Calculated maximum zone-centre phonon frequency without LO shift, volume per atom and minimum optical phonon frequency across crystals that contain phosphorus

For 11 crystals that contain phosphorus, the maximum zone-centre phonon frequency without LO shift, volume per atom and minimum optical phonon frequency listed here were calculated with MACE-MPA-0, using MACE. As for the mean atomic mass, it follows from the formula and involves no calculation.

```json
[
  {"crystal": "Bi4P3Cl3 (Cm)", "max. phonon at Γ, no LO shift (cm⁻¹)": 353.9, "volume per atom (Å³)": 30.4, "mean atomic mass (u)": 104, "min. optical phonon at Γ (cm⁻¹)": 15},
  {"crystal": "MgZnPI (Pmm2)", "max. phonon at Γ, no LO shift (cm⁻¹)": 348.3, "volume per atom (Å³)": 28.7, "mean atomic mass (u)": 62, "min. optical phonon at Γ (cm⁻¹)": 62},
  {"crystal": "ScAgPBr (R3m)", "max. phonon at Γ, no LO shift (cm⁻¹)": 279.2, "volume per atom (Å³)": 24.8, "mean atomic mass (u)": 66, "min. optical phonon at Γ (cm⁻¹)": 81},
  {"crystal": "YAl2Ga2InP6 (Cm)", "max. phonon at Γ, no LO shift (cm⁻¹)": 411.9, "volume per atom (Å³)": 23.1, "mean atomic mass (u)": 49, "min. optical phonon at Γ (cm⁻¹)": -27},
  {"crystal": "BaAu4P2 (R-3m)", "max. phonon at Γ, no LO shift (cm⁻¹)": 171.3, "volume per atom (Å³)": 21.6, "mean atomic mass (u)": 141, "min. optical phonon at Γ (cm⁻¹)": -38},
  {"crystal": "Al3P2N (C222)", "max. phonon at Γ, no LO shift (cm⁻¹)": 532.3, "volume per atom (Å³)": 16.6, "mean atomic mass (u)": 26, "min. optical phonon at Γ (cm⁻¹)": 118},
  {"crystal": "Nb2AsP3 (Cm)", "max. phonon at Γ, no LO shift (cm⁻¹)": 343.3, "volume per atom (Å³)": 16.4, "mean atomic mass (u)": 59, "min. optical phonon at Γ (cm⁻¹)": 131},
  {"crystal": "Fe3Ni3AsP2 (Pm)", "max. phonon at Γ, no LO shift (cm⁻¹)": 370.6, "volume per atom (Å³)": 11.4, "mean atomic mass (u)": 53, "min. optical phonon at Γ (cm⁻¹)": 82},
  {"crystal": "RuPC (Pmm2)", "max. phonon at Γ, no LO shift (cm⁻¹)": 517.3, "volume per atom (Å³)": 11.3, "mean atomic mass (u)": 48, "min. optical phonon at Γ (cm⁻¹)": -120},
  {"crystal": "Mn2CoNiP2 (Pmn2_1)", "max. phonon at Γ, no LO shift (cm⁻¹)": 404.4, "volume per atom (Å³)": 11.3, "mean atomic mass (u)": 48, "min. optical phonon at Γ (cm⁻¹)": 125},
  {"crystal": "Al2B2PN3 (Pm)", "max. phonon at Γ, no LO shift (cm⁻¹)": 683.4, "volume per atom (Å³)": 10.0, "mean atomic mass (u)": 19, "min. optical phonon at Γ (cm⁻¹)": 187}
]
```

Across the table, the maximum zone-centre phonon frequency without LO shift is highest for Al2B2PN3 (683.4 cm⁻¹) and lowest for BaAu4P2 (171.3 cm⁻¹). Broadly, the maximum zone-centre phonon frequency without LO shift and the mean atomic mass move in opposite directions, with some exceptions. For Bi4P3Cl3, the maximum zone-centre phonon frequency without LO shift of 353.9 cm⁻¹ exceeds the 343.3 cm⁻¹ of Nb2AsP3, yet its mean atomic mass is higher, 104 u against 59 u, contrary to the trend. Splitting the table, the 3 crystals that contain aluminium average 542.5 cm⁻¹ in maximum zone-centre phonon frequency without LO shift, and the rest 348.5 cm⁻¹.

Imaginary phonon frequencies appear in the table with a negative sign. Their presence implies that the structure is not stable in this form.